Below, 12 point defects in crystals that contain tungsten are compared by their defect formation energy, density of states near the Fermi level and maximum shift of a host atom. Every entry is a calculated result, obtained with PBE+D3(BJ) in the unnamed code.

```
crystal     crystal structure                                                                              defect  defect formation energy (eV)  DOS within 0.4 eV of the Fermi level (states/eV per atom)  max. shift of a host atom (Å)
NbWSeS3                  P3m1                                                    H interstitial, cell of 25 atoms                          -0.5                                                        0.3                           0.04
NbVW2S8                  Pmm2                                     V-on-W antisite (site 2 of 2), cell of 24 atoms                           0.0                                                        0.4                           0.05
TaW3Te2S6                P3m1                                    Te-on-S antisite (site 3 of 6), cell of 36 atoms                           1.6                                                        0.2                           0.16
W2Mo2Te7Se                 Pm                          Te-on-W antisite (next to 2 Mo and 6 Te), cell of 24 atoms                           2.1                                                        0.4                           0.57
VWS4                     Amm2  S vacancy (next to 3 V), −3% biaxial strain in the (10-10) plane, cell of 23 atoms                           2.1                                                        0.2                           0.47
WMo3Te7S                   Pm                                          Mo vacancy (site 2 of 3), cell of 47 atoms                           2.3                                                        0.4                           0.33
WTe2                   Pmn2_1                                          Te vacancy (site 3 of 4), cell of 23 atoms                           3.1                                                        0.4                           0.54
VWSeS3                   P3m1                                                         V vacancy, cell of 23 atoms                           5.4                                                        0.4                           0.12
WMoS2O2                 P-6m2                                                         W vacancy, cell of 23 atoms                           5.8                                                        0.3                           0.09
TaWS4                   P-3m1                                                   S-on-W antisite, cell of 48 atoms                           5.9                                                        0.4                           0.12
VWMo2S8                  Imm2                                                  S-on-Mo antisite, cell of 24 atoms                           6.3                                                        0.4                           0.12
NbW2MoS8                 Pmm2                                           W vacancy (site 2 of 2), cell of 23 atoms                           6.7                                                        0.6                           0.08
```

The maximum shift of a host atom ranges from 0.04 Å for the H interstitial in NbWSeS3 to 0.57 Å for the Te-on-W antisite in W2Mo2Te7Se. There is no discernible relation between the density of states near the Fermi level and the maximum shift of a host atom in these data. Averaged over the 4 crystals that contain tellurium, the maximum shift of a host atom is 0.40 Å. The remaining crystals average 0.14 Å.

The defects are neutral. Their energies refer to atoms exchanged with the pure elements.